# Density of states near the Fermi level, maximum zone-centre phonon frequency without LO shift, minimum optical phonon frequency and Fermi velocity for a set of crystals that contain molybdenum

We consider here 10 crystals that contain molybdenum, whose density of states near the Fermi level, maximum zone-centre phonon frequency without LO shift, minimum optical phonon frequency and Fermi velocity were computed with PBEsol in VASP and are listed in the table that follows.

```
crystal            DOS within 0.2 eV of the Fermi level (states/eV per atom)  max. phonon at Γ, no LO shift (cm⁻¹)  min. optical phonon at Γ (cm⁻¹)  mean Fermi velocity (×10⁵ m/s)
NbMoC2 (P4/mmm)                                                          0.5                                 597.6                            168.7                             6.9
VMoN2 (Imm2)                                                             0.5                                 640.8                            272.5                             4.1
TiMoN (R3m)                                                              0.6                                 600.3                            202.0                             3.7
WMoSiB (P3m1)                                                            0.7                                 685.1                            171.1                             3.6
ZrMoCN (P3m1)                                                            0.7                                 636.1                            145.7                             3.3
VMoC2 (P-3m1)                                                            0.7                                 691.3                            198.3                             3.1
TiMo3 (P2/m)                                                             0.8                                 278.4                            185.9                             4.7
ZrVMo2 (P2/m)                                                            1.1                                 270.2                            143.6                             3.9
Co2AgMo (P4/mmm)                                                         1.3                                 264.6                             77.7                             2.3
Co2MoGe (Heusler)                                                        1.7                                 201.0                            -71.0                             1.6
```

If one separates the 3 crystals that contain nitrogen from the others, the mean density of states near the Fermi level is 0.6 states/eV per atom in the first group and 1.0 states/eV per atom in the second. Taken as a whole, the table shows the minimum optical phonon frequency decreasing as the density of states near the Fermi level increases, albeit not in every case. Compare VMoC2 with NbMoC2: the density of states near the Fermi level is higher for VMoC2 (0.7 states/eV per atom, against 0.5 states/eV per atom), whereas the minimum optical phonon frequency is higher (198.3 cm⁻¹, against 168.7 cm⁻¹). Likewise, TiMo3 has a higher density of states near the Fermi level than ZrMoCN (0.8 states/eV per atom and 0.7 states/eV per atom respectively), but the minimum optical phonon frequency of TiMo3, at 185.9 cm⁻¹, is higher than that of ZrMoCN, at 145.7 cm⁻¹. A negative figure among the phonon frequencies tabulated here should be understood as an imaginary frequency, from which it follows that the structure is not stable in this form.